## Minimum optical phonon frequency, formation energy and maximum zone-centre phonon frequency without LO shift for a set of crystals that contain antimony

PBE+D4 calculations in CP2K gave the minimum optical phonon frequency, formation energy and maximum zone-centre phonon frequency without LO shift listed here for 10 crystals that contain antimony.

```
crystal	min. optical phonon at Γ (cm⁻¹)	formation energy (eV/atom)	max. phonon at Γ, no LO shift (cm⁻¹)
BiSbO4 (P2_1/c)	47	-1.0670	705.12
AlIn2Sb2N (P3m1)	25	0.0636	663.95
Al2SbAs (P-4m2)	75	-0.2371	364.12
Al2SbAs (P3m1)	54	-0.2205	360.18
Al3InSb2As2 (Amm2)	34	-0.1879	345.30
Al4BiSb3 (P-4m2)	44	-0.0337	335.45
In3SbAsP (Cm)	41	-0.1255	304.41
Ga4BiSb3 (P-4m2)	-89	-0.0467	250.92
In2SbAs (P3m1)	30	-0.0852	204.34
In2SbAs (P-4m2)	39	-0.0967	199.50
```

The formation energy is highest for AlIn2Sb2N, at 0.0636 eV/atom, and lowest for BiSbO4, at -1.0670 eV/atom. In most pairs of crystals, the one with the higher minimum optical phonon frequency has the lower formation energy. Al4BiSb3 goes against this: its minimum optical phonon frequency is higher than that of Al3InSb2As2 (44 cm⁻¹ against 34 cm⁻¹), yet its formation energy is higher (-0.0337 eV/atom against -0.1879 eV/atom). Imaginary phonon frequencies appear in the table with a negative sign. Where they occur, the structure is not stable in this form.